**Computed volume per atom, elastic constant C13, elastic constant C11 and elastic constant C33 for a set of crystals of three elements**

This table gives calculated volume per atom, elastic constant C13, elastic constant C11 and elastic constant C33 for 14 crystals of three elements. The method is PET-OMAD-S, and the program is UPET.

```
crystal	volume per atom (Å³)	C13 (GPa)	C11 (GPa)	C33 (GPa)
Sc2CS (P3m1)	19.50	66.2	102.4	121.71
ScCdGe (P6_3mc)	19.15	51.3	111.5	111.11
ScInN2 (I-42d)	14.83	119.8	171.2	170.18
Cd6As3P (R-3m)	24.89	45.6	79.7	92.11
In2CdSe4 (I-4)	28.21	23.1	39.4	44.87
LiInSn (P6_3/mmc)	23.04	19.3	46.2	77.45
SrZn2Sb2 (P-3m1)	26.33	30.3	87.3	70.16
Ga3InP4 (I-42m)	21.34	57.5	108.6	109.75
InPt5P (P4/mmm)	15.51	165.1	287.7	319.03
CaMg10Cd (P6/mmm)	25.42	14.3	52.4	65.56
TlBiS2 (R-3m)	26.05	31.9	77.8	57.88
CuAuSn2 (R3)	20.44	61.9	110.0	150.84
TiAl3C3 (P6_3/mmc)	10.88	81.2	347.1	301.67
In2SbP (R3m)	29.76	31.9	81.7	93.13
```

The volume per atom ranges from 10.88 Å³ for TiAl3C3 to 29.76 Å³ for In2SbP. There is a tendency for the elastic constant C33 to be lower in crystals whose volume per atom is larger. Compare In2SbP with CaMg10Cd: a larger volume per atom for In2SbP (29.76 Å³ against 25.42 Å³) comes with a higher elastic constant C33 (93.13 GPa against 65.56 GPa). Among the 3 crystals that contain scandium, the mean volume per atom is 17.83 Å³. The other crystals give a mean of 22.90 Å³.